## Point defects in crystals that contain vanadium: maximum gap near the Fermi level, substitution energy, distance to the site's neighbours and maximum atomic spin moment

Below, 8 point defects in crystals that contain vanadium are listed together with their maximum gap near the Fermi level, substitution energy, distance to the site's neighbours and maximum atomic spin moment. All values were computed in the unnamed code with HSE06.

| crystal | crystal structure | defect | max. gap near the Fermi level (eV) | substitution energy (eV) | mean distance to neighbours (Å) | max. spin moment of an atom (μB) |
|---|---|---|---|---|---|---|
| LuVO4 | I4_1/amd | P-doped, cell of 36 atoms | 1.474 | 7.0 | 2.10 | 0.37 |
| Sr3V2O8 | R-3m | P-doped, cell of 52 atoms | 1.770 | 6.2 | 2.23 | 0.42 |
| BiVO4 | I4_1/amd | P-doped, cell of 36 atoms | 1.901 | 5.5 | 2.24 | 0.45 |
| LaVO4 | P2_1/c | P-doped, cell of 24 atoms | 2.145 | 6.0 | 1.71 | 0.65 |
| ScV2AgO7 | C2 | W-doped, cell of 33 atoms | 2.193 | 1.9 | 1.79 | 0.76 |
| MgVO3 | Cmcm | N-doped, cell of 40 atoms | 3.180 | 3.9 | 1.57 | 0.78 |
| CaV2O5 | Pmmn | S-doped, cell of 32 atoms | 2.680 | 3.2 | 2.07 | 0.93 |
| Ta2VO6 | P4_2/mnm | F-doped, cell of 36 atoms | 0.921 | 0.8 | 2.19 | 2.35 |

Substitution energy and maximum atomic spin moment are negatively correlated in this set: crystals whose substitution energy is higher mostly have a smaller maximum atomic spin moment. P-doped LaVO4 and P-doped BiVO4 run counter to this tendency. With 6.0 eV, P-doped LaVO4 has a higher substitution energy than P-doped BiVO4 with 5.5 eV, but a larger maximum atomic spin moment: 0.65 μB compared with 0.45 μB. The largest maximum atomic spin moment in the table belongs to F-doped Ta2VO6 (2.35 μB), the smallest maximum atomic spin moment to P-doped LuVO4 (0.37 μB).

All defects considered are neutral. Their energies are given for exchange of atoms with the pure elements.